Elemental crystals: volume per atom and density

Here you will find 9 elemental crystals, each with its volume per atom and density as calculated in the unnamed code at the r2SCAN+rVV10 level.

\begin{tabular}{lrrr}
\hline
crystal & structure & volume per atom (Å³) & density (g/cm³) \\
\hline
Ac & fcc & 44.859 & 8.404 \\
Co & fcc & 10.709 & 9.138 \\
W & bcc & 15.787 & 19.337 \\
Rh & hcp & 13.633 & 12.534 \\
C & R-3m & 8.919 & 2.236 \\
Pd & P6\_3/mmc & 14.739 & 11.990 \\
Si & Cmcm & 21.588 & 2.160 \\
La & fcc & 35.925 & 6.420 \\
Si & R-3 & 18.063 & 2.582 \\
\hline
\end{tabular}

- Of all the crystals listed, Ac comes out with the largest volume per atom (44.859 Å³), while C has the smallest (8.919 Å³).
- The volume per atom and the density vary largely independently of each other across the table.
- The density in g/cm³ equals 1.6605 times the mean atomic mass in u divided by the volume per atom in Å³.